Films with (11-20) faces that contain tellurium and their ionisation energy, band gap and electron affinity

Below, 17 films with (11-20) faces that contain tellurium are compared by their ionisation energy, band gap and electron affinity. Every entry is a calculated result, obtained with HSE06@PBE in GPAW 26.7.0. Each crystal structure had first been relaxed using PBE.

| crystal | crystal structure | film | ionisation energy (eV) | band gap (eV) | electron affinity (eV) |
|---|---|---|---|---|---|
| BeTe(11-20) | wurtzite | 4.0 Å | 6.4 | 3.72 | 2.66 |
| MgTe(11-20) | wurtzite | 11.5 Å | 6.3 | 3.34 | 2.98 |
| Y2Te2O(11-20) | P-6m2 | 4.0 Å | 4.7 | 1.68 | 2.99 |
| CdPbTeS(11-20) | R3m | 6.4 Å | 5.5 | 2.49 | 3.01 |
| MgZnTe2(11-20) | P3m1 | 8.9 Å | 6.1 | 2.97 | 3.13 |
| CdPbTeSe(11-20) | R3m | 8.7 Å | 5.5 | 2.25 | 3.24 |
| ZnCdTeSe(11-20) | R3m | 4.4 Å | 6.1 | 2.82 | 3.33 |
| MgZnCdTe3(11-20) | P3m1 | 6.8 Å | 5.9 | 2.52 | 3.35 |
| Zn2TeSe(11-20) | R3m | 6.3 Å | 6.0 | 2.54 | 3.48 |
| ZnCdTe2(11-20) | R3m | 9.0 Å | 5.7 | 2.20 | 3.54 |
| ZnCd2Te3(11-20) | P3m1 | 6.9 Å | 5.8 | 2.20 | 3.56 |
| GeSnTeS(11-20) | R3m | 8.3 Å | 5.1 | 1.41 | 3.74 |
| BeCdHgTe3(11-20) | P3m1 | 8.9 Å | 5.6 | 1.87 | 3.74 |
| CdTe(11-20) | wurtzite | 14.0 Å | 5.8 | 1.91 | 3.87 |
| GeSn2Te2Se(11-20) | P3m1 | 8.7 Å | 4.9 | 1.07 | 3.87 |
| CdHgTeS(11-20) | – | 8 Å, Te at the surface | 5.3 | 1.38 | 3.93 |
| NaBiTe2(11-20) | R-3m | 6.8 Å | 4.9 | 0.93 | 3.94 |

- Where the band gap is larger, the electron affinity is mostly smaller.
- Zn2TeSe(11-20) and Y2Te2O(11-20) run against this tendency. Zn2TeSe(11-20) has the larger band gap (2.54 eV against 1.68 eV), yet its electron affinity is larger (3.48 eV against 2.99 eV).
- The electron affinity ranges from 2.66 eV for BeTe(11-20) to 3.94 eV for NaBiTe2(11-20).